**The electron affinity, ionisation energy and band gap of films that contain tantalum**

For a first look at films that contain tantalum, the table shows the electron affinity, ionisation energy and band gap of 6 of them, as calculated with AM05 in SIESTA. Keep in mind that the structures were first relaxed with PBEsol, and only then were the values calculated with another method.

| crystal | crystal structure | film | electron affinity (eV) | ionisation energy (eV) | band gap (eV) |
|---|---|---|---|---|---|
| Ba2TaBiO6(010) | C2/m | 6.0 Å | 1.8 | 4.9 | 3.161 |
| TaNbO5(010) | Cm | 9.6 Å | 3.9 | 5.9 | 1.953 |
| TaNO(001) | P2_1/c | 7.7 Å | 4.8 | 6.7 | 1.822 |
| Li2TaNbO6(11-20) | R-3 | 5.2 Å | 3.5 | 6.8 | 3.292 |
| TaAlO4(010) | Pbcn | 11.3 Å | 3.7 | 6.9 | 3.234 |
| YTaO4(010) | P2/c | 5.4 Å | 2.8 | 7.4 | 4.630 |

Crystals with a larger band gap mostly have a higher ionisation energy as well. Ba2TaBiO6(010) and TaNO(001) go against this. With 3.161 eV, Ba2TaBiO6(010) has the larger band gap (for TaNO(001) it is 1.822 eV), but the ionisation energy of Ba2TaBiO6(010), 4.9 eV, is lower than that of TaNO(001), 6.7 eV. The largest band gap belongs to YTaO4(010) (4.630 eV), and the smallest to TaNO(001) (1.822 eV).